# Calculated mean nearest-neighbour distance and surface energy for films that contain magnesium

This table holds calculated mean nearest-neighbour distance and surface energy for 10 films that contain magnesium. The method was PET-MAD-S 1.6+D3(BJ), run in UPET 0.3.1.

| crystal | crystal structure | film | mean nearest-neighbour distance (Å) | surface energy (J/m²) |
|---|---|---|---|---|
| Mg2Ge(110) | antifluorite | 6.7 Å | 2.70 | 1.1 |
| Mg2HgTe2Se(100) | Imm2 | 6.7 Å | 2.67 | 0.5 |
| MgSiN2(010) | Pna2_1 | 6.5 Å | 1.77 | 2.4 |
| MgHg2Te2S(100) | Imm2 | 8.9 Å | 2.62 | 0.4 |
| MgZnF4(010) | Cmmm | 13.5 Å | 1.96 | 0.8 |
| MgSiO3(10-11) | R-3 | 3.9 Å | 1.73 | 1.9 |
| Mg6Te5Se(10-10) | P-3m1 | 3.6 Å | 2.65 | 0.6 |
| MgNb2S4(001) | Pnnm | 6.7 Å | 2.40 | 1.8 |
| MgAl2C2(10-11) | P-3m1 | 10.5 Å | 2.07 | 1.8 |
| Sr4MgZnN4(100) | Cmmm | 10.8 Å | 2.15 | 0.7 |

Crystals with a larger mean nearest-neighbour distance tend to have a lower surface energy. The rule is not strict. Mg2Ge(110) is an exception. Its mean nearest-neighbour distance is larger than that of MgHg2Te2S(100) (2.70 Å against 2.62 Å). Yet its surface energy is higher: 1.1 J/m² against 0.4 J/m². MgNb2S4(001) and MgZnF4(010) also break the pattern. MgNb2S4(001) has the larger mean nearest-neighbour distance, at 2.40 Å against 1.96 Å. Yet its surface energy is higher: 1.8 J/m² against 0.8 J/m². Of all the crystals here, MgSiN2(010) has the highest surface energy: 2.4 J/m². At the other end sits MgHg2Te2S(100), with 0.4 J/m².